Each of the 16 crystals that contain magnesium below was calculated with PBEsol in VASP, and the table gives the resulting mean nearest-neighbour distance and band gap.

```
crystal             mean nearest-neighbour distance (Å)  band gap (eV)
Mg3Zn3Se4O2 (R32)                                2.2808           0.00
CaMgMo2Se8 (I-4)                                 2.4181           0.00
MgHgAsBr (P3m1)                                  2.5654           0.00
MgSnS2 (Pmmm)                                    2.6665           0.00
LiMg2O4 (Imma)                                   1.9778           0.00
Mg4SiPb (R3m)                                    2.8159           0.00
Mg14GaMo (Amm2)                                  2.9914           0.00
MgB12C2 (R-3m)                                   1.6725           0.00
MgSc (C2/m)                                      3.1532           0.00
Mg4Hg2TeSe5 (P3m1)                               2.6129           0.00
MgSeO (R3m)                                      2.1203           0.00
MgMnO3 (R-3)                                     1.9075           1.84
Mg5Cd3S8 (Cmm2)                                  2.4593           2.23
Na2MgS2 (P-4m2)                                  2.6330           2.75
Mg2ScGa3O8 (R-3m)                                1.9939           3.26
RbMgHBr2 (Pmmm)                                  2.5566           3.90
```

The mean nearest-neighbour distance ranges from 1.6725 Å for MgB12C2 up to 3.1532 Å for MgSc. Knowing the mean nearest-neighbour distance of a crystal in this set says little about its band gap. With a mean nearest-neighbour distance of 2.5654 Å for MgHgAsBr and 2.5566 Å for RbMgHBr2, the two are close in mean nearest-neighbour distance. Their band gaps, 0.00 eV and 3.90 eV, are not.